This table contains 9 point defects in crystals that contain antimony and their outward shift of the neighbours and maximum shift of a host atom, each calculated with SevenNet-0 in SevenNet.

| crystal | crystal structure | defect | mean outward shift of neighbours (Å) | max. shift of a host atom (Å) |
|---|---|---|---|---|
| InSb | zinc blende | Sb vacancy, cell of 31 atoms | −0.552 | 0.6 |
| Al2In4Sb3As3 | P3m1 | In vacancy (site 3 of 4), cell of 35 atoms | −0.384 | 0.4 |
| Li2PtSb | F-43m | Sb vacancy, cell of 31 atoms | −0.365 | 0.9 |
| Ga4In2Sb5As | Pm | Ga vacancy (site 2 of 4), cell of 23 atoms | −0.200 | 0.3 |
| ScPtSb | half-Heusler | Pt-on-Sc antisite, cell of 24 atoms | −0.039 | 0.0 |
| B2SbAs | R3m | B vacancy (next to 3 As and 1 Sb), cell of 27 atoms | 0.015 | 0.0 |
| Ti2Pb4Sb2O13 | Imm2 | O vacancy (site 5 of 7), cell of 41 atoms | 0.017 | 0.3 |
| Fe2NiPdSb12 | P-1 | Ni-on-Fe antisite (site 1 of 2), cell of 32 atoms | 0.046 | 0.1 |
| Li2TaSbO6 | R3 | Li vacancy (site 1 of 2), cell of 39 atoms | 0.095 | 0.1 |

The outward shift of the neighbours ranges from −0.552 Å for the Sb vacancy in InSb to 0.095 Å for the Li vacancy in Li2TaSbO6. In most cases, a larger maximum shift of a host atom goes with a smaller outward shift of the neighbours. The tendency does not hold for the O vacancy in Ti2Pb4Sb2O13 and the Pt-on-Sc antisite in ScPtSb. The maximum shift of a host atom of the O vacancy in Ti2Pb4Sb2O13 is larger, 0.3 Å against 0.0 Å, but its outward shift of the neighbours, 0.017 Å, is larger than that of the Pt-on-Sc antisite in ScPtSb, −0.039 Å. The 3 crystals that contain indium have a mean outward shift of the neighbours of −0.379 Å, the others one of −0.038 Å.